Values of minimum optical phonon frequency, static permittivity and maximum zone-centre phonon frequency without LO shift for crystals of space group Fd-3m

In the following table, 9 crystals of space group Fd-3m are compared by their minimum optical phonon frequency, static permittivity and maximum zone-centre phonon frequency without LO shift, as calculated with PBE in VASP.

```
crystal   min. optical phonon at Γ (cm⁻¹)  static relative permittivity  max. phonon at Γ, no LO shift (cm⁻¹)
Ca2Ta2O7                               51                          68.2                                876.14
Y2Zr2O7                                24                          57.7                                751.03
TiO2                                   30                           7.5                                969.33
SnO2                                 -128                           7.5                                920.03
SiO2                                  -86                           3.8                               1177.02
Ge3N4                                 143                          16.4                                794.94
Si3N4                                 305                          12.8                                935.86
GeO2                                 -156                           6.1                               1054.03
Sr2Ta2O7                               49                         103.4                                831.43
```

At 1177.02 cm⁻¹, SiO2 has the highest maximum zone-centre phonon frequency without LO shift in the table, and Y2Zr2O7, at 751.03 cm⁻¹, has the lowest. There is a general tendency for the static permittivity to be lower when the maximum zone-centre phonon frequency without LO shift is higher.

The tendency does not hold for Ca2Ta2O7 and Ge3N4: Ca2Ta2O7 has the higher maximum zone-centre phonon frequency without LO shift of the two, 876.14 cm⁻¹ against 794.94 cm⁻¹, but its static permittivity, 68.2, is higher than that of Ge3N4, 16.4. In the series SiO2 1177.02 cm⁻¹, GeO2 1054.03 cm⁻¹, SnO2 920.03 cm⁻¹, where one element is replaced by the next one down in the same group, the maximum zone-centre phonon frequency without LO shift falls at each step.

Imaginary phonon frequencies appear in the table with a negative sign. Their presence means that the structure, as given, is not stable.